The minimum optical phonon frequency, maximum zone-centre phonon frequency without LO shift and mean nearest-neighbour distance of crystals with the Heusler structure

The table below lists the minimum optical phonon frequency, maximum zone-centre phonon frequency without LO shift and mean nearest-neighbour distance of 9 crystals with the Heusler structure. All values were calculated with PET-OMat-S in UPET.

| crystal | min. optical phonon at Γ (cm⁻¹) | max. phonon at Γ, no LO shift (cm⁻¹) | mean nearest-neighbour distance (Å) |
|---|---|---|---|
| MgCd2Ag | 91.93 | 189.73 | 2.9644 |
| TbGaAg2 | 90.85 | 132.80 | 2.9640 |
| InNi2Ag | 137.78 | 202.88 | 2.6736 |
| MnRh2Ge | 148.85 | 228.59 | 2.6291 |
| InFeCo2 | 169.01 | 231.36 | 2.5862 |
| Al2CoCu | 151.15 | 312.19 | 2.5253 |
| Ni2CuW | 166.08 | 237.73 | 2.5166 |
| MnNi2Ge | 138.18 | 240.60 | 2.5044 |
| ZnNi2C | -282.21 | 271.10 | 2.3648 |

Of all the crystals in the table, MgCd2Ag has the largest mean nearest-neighbour distance, 2.9644 Å, and ZnNi2C has the smallest, 2.3648 Å. There is a tendency here: a larger mean nearest-neighbour distance usually goes along with a lower maximum zone-centre phonon frequency without LO shift. The trend is not followed by Al2CoCu and MnNi2Ge. The mean nearest-neighbour distance of Al2CoCu is larger (2.5253 Å, against 2.5044 Å for MnNi2Ge), while the maximum zone-centre phonon frequency without LO shift of Al2CoCu, at 312.19 cm⁻¹, is higher than the 240.60 cm⁻¹ of MnNi2Ge. A similar mean nearest-neighbour distance does not mean a similar maximum zone-centre phonon frequency without LO shift: Al2CoCu and Ni2CuW have 2.5253 Å and 2.5166 Å, but 312.19 cm⁻¹ and 237.73 cm⁻¹.

A quick word on reading this table: a negative phonon frequency here stands for an imaginary frequency. It tells us that the structure is not stable in this form.